Crystals that contain nitrogen and their calculated density and volume per atom

The following values of density and volume per atom were obtained from PET-OMat-S+D3(BJ) calculations in UPET for 16 crystals that contain nitrogen.

| crystal | structure | density (g/cm³) | volume per atom (Å³) |
|---|---|---|---|
| C8NCl4 | P-1 | 2.015 | 15.969 |
| Ca2HN | P-3m1 | 2.515 | 15.711 |
| MgSnN2 | P3m1 | 5.042 | 14.081 |
| Ga4PN3 | Imm2 | 5.387 | 13.558 |
| YScInN3 | I4mm | 6.258 | 12.855 |
| Sc2AlN3 | R3 | 3.588 | 12.257 |
| Al2InN3 | I-4m2 | 4.862 | 11.998 |
| ZnN2O6 | Pa-3 | 2.914 | 11.992 |
| Sc2InN3 | C2/m | 5.833 | 11.708 |
| YGa2InN4 | Pmm2 | 7.130 | 11.622 |
| Sc4InN5 | Immm | 5.256 | 11.521 |
| ScN | rock salt | 4.362 | 11.222 |
| Y2Al3N5 | R-3m | 5.140 | 10.622 |
| B4PN3 | Imm2 | 2.273 | 10.613 |
| Sc3AlN4 | C2/m | 4.271 | 10.590 |
| LiSiNO | Pca2_1 | 2.783 | 9.700 |

Within this table, the density and the volume per atom appear to be unrelated. Dividing the mean atomic mass, in u, by the volume per atom, in Å³, and multiplying by 1.6605 yields the density in g/cm³.